# Crystals of three elements: density of states near the Fermi level, formation energy and volume per atom

Here we compare 16 crystals of three elements. We calculate their density of states near the Fermi level, formation energy and volume per atom with r2SCAN, using VASP.

```
crystal            DOS within 0.2 eV of the Fermi level (states/eV per atom)  formation energy (eV/atom)  volume per atom (Å³)
Al4PN3 (P3m1)                                                            0.0                     −1.1838                 12.44
BSi2Sb (I-42d)                                                           0.0                      0.1343                 18.52
ZnNiCu2 (P4/mmm)                                                         0.3                     −0.1216                 11.55
Cu5PdSn2 (Pm)                                                            0.3                     −0.0802                 14.41
ZrHfN2 (P4/nmm)                                                          0.3                     −1.9874                 11.78
Cd3Te2Se (I4/mmm)                                                        0.3                     −0.4577                 26.69
Ta3Si5Ge (C2)                                                            0.3                     −0.3933                 14.69
Al3Cu2Ru (Fmm2)                                                          0.4                     −0.2162                 13.60
ZrTi3N4 (Pm-3m)                                                          0.4                     −1.9006                 10.29
TiNbCu2 (P4mm)                                                           0.5                     −0.0140                 14.58
TiPt3Si4 (Pm)                                                            0.5                     −0.6322                 15.31
ZrMoN2 (P4/mmm)                                                          0.6                     −1.0777                 11.10
MnCoPt6 (P4/mmm)                                                         0.7                     −0.3262                 14.78
Ti2Al6Mo (C222)                                                          0.8                     −0.1708                 16.08
Co6NiRu (Pmm2)                                                           0.9                      0.0587                 11.11
CsHgSe (Cmcm)                                                            1.1                     −0.5419                 38.17
```

Knowing the volume per atom of a crystal in this table tells us little about its formation energy. With a volume per atom of 11.10 Å³ for ZrMoN2 and 11.11 Å³ for Co6NiRu, the two are close. Their formation energy is not: −1.0777 eV/atom and 0.0587 eV/atom. We find the largest volume per atom for CsHgSe, at 38.17 Å³, and the smallest volume per atom for ZrTi3N4, at 10.29 Å³.